In the table below, 12 crystals of space group P4/mmm are listed together with their elastic constant C44, formation energy and mean nearest-neighbour distance, which were calculated with PBEsol using the unnamed plane-wave code.

```
crystal      C44 (GPa)  formation energy (eV/atom)  mean nearest-neighbour distance (Å)
TiMoC2             187                       -0.51                                2.143
Ti5Al4Cu           115                       -0.35                                2.753
MgPt2W             108                       -0.51                                2.755
Ti4Al3CoCu8        106                       -0.13                                2.539
Ti2TaAl5           101                       -0.36                                2.763
Ba2ScSbO6           88                       -2.70                                2.164
NbCu2Ir             81                       -0.02                                2.620
Ba2ZrNbO6           80                       -3.15                                2.218
Ti2TaBi             74                       -0.14                                2.865
TiGa2Ag             65                       -0.33                                2.774
Mg2HfTiO6           58                       -2.59                                2.097
Ca2Ni2O5            26                       -1.77                                1.993
```

The highest elastic constant C44 in the table is found for TiMoC2 (187 GPa), the lowest for Ca2Ni2O5 (26 GPa). In this set of crystals, the elastic constant C44 shows no clear dependence on the formation energy. For the 4 crystals that contain oxygen, the mean elastic constant C44 is 63 GPa. For the remaining crystals it is 105 GPa.